The following table contains calculated formation energy, volume per atom and lattice parameter c for 10 crystals of space group C222 that contain antimony. The calculations used SevenNet-l3i5 as implemented in SevenNet. The mean atomic mass given in the table derives from the formula alone.

```
crystal      formation energy (eV/atom)  volume per atom (Å³)  c (Å)  mean atomic mass (u)
Al3SbAs2                         -0.359                26.111   5.95                 58.76
Al5InSb2As4                      -0.329                26.945   5.98                 66.08
AlIn5Sb2As4                      -0.226                30.684   6.23                 95.36
In3Sb2As                         -0.152                34.190   6.51                110.48
In8AuSb                          -0.071                27.520   6.70                123.73
AuSn2Sb2                          0.001                26.598   6.51                135.58
AuSn8Sb                           0.003                28.178   6.81                126.84
GaInSb2                           0.025                26.247   8.17                107.02
GaAlSb2                           0.044                23.988   7.82                 85.06
AuBi8Sb                           0.063                32.197   6.97                199.06
```

In general, the formation energy is higher where the lattice parameter c is larger. Contrary to this tendency, the formation energy of GaInSb2 (0.025 eV/atom) is lower than that of AuBi8Sb (0.063 eV/atom), even though the lattice parameter c of GaInSb2 (8.17 Å) is larger than that of AuBi8Sb (6.97 Å).